# Computed maximum shift of a host atom and defect formation energy for a set of point defects in crystals that contain niobium

Here we compare 15 point defects in crystals that contain niobium in terms of their maximum shift of a host atom and defect formation energy. The values were computed with SevenNet-0, using SevenNet.

```
crystal     crystal structure                                                                   defect  max. shift of a host atom (Å)  defect formation energy (eV)
TaNb2BiO10               Amm2                                O vacancy (site 3 of 6), cell of 27 atoms                          2.569                         -1.11
LiZrNbCu                 Pmm2  Zr-on-Li antisite (next to 2 Cu, 2 Li, 6 Nb and 1 Zr), cell of 32 atoms                          0.403                         -0.22
TaNbP4                     Cm                                      Ta-on-Nb antisite, cell of 36 atoms                          0.011                          0.11
HfTaNbC3                 P3m1                                      Ta-on-Hf antisite, cell of 24 atoms                          0.036                          0.87
NbC               zinc blende                                         C interstitial, cell of 33 atoms                          0.214                          0.96
NbH2                 fluorite                                             Nb vacancy, cell of 47 atoms                          0.082                          1.14
K3Ta2NbO9              P4/mmm                                      Nb-on-Ta antisite, cell of 30 atoms                          0.070                          1.15
TaNbB2O8                I-4m2                                      Nb-on-Ta antisite, cell of 48 atoms                          0.016                          1.16
NbN                   WC type                                              N vacancy, cell of 35 atoms                          0.030                          1.22
Zr2Nb3CN4                  Cm                        Nb-on-Zr antisite (next to 6 N), cell of 30 atoms                          0.081                          1.74
Zr3TiNb2N6                 Cm                               Zr vacancy (site 3 of 3), cell of 23 atoms                          0.097                          2.56
Nb2CN                    Imm2                                             Nb vacancy, cell of 31 atoms                          0.205                          2.57
Zr3NbO8                  Pmm2                                O vacancy (site 2 of 6), cell of 23 atoms                          0.361                          5.57
Ti3NbO8                  Cmmm                               Ti vacancy (site 2 of 2), cell of 23 atoms                          0.194                          8.80
TaNbAl2O8                  Cm                               Al vacancy (site 1 of 2), cell of 35 atoms                          0.235                         12.05
```

No clear connection between the defect formation energy and the maximum shift of a host atom emerges from these data. In this set, no crystal exceeds the O vacancy in TaNb2BiO10 in maximum shift of a host atom (2.569 Å), and none falls below the Ta-on-Nb antisite in TaNbP4 (0.011 Å).

Defect energies are for neutral defects, with atoms exchanged with the pure elements.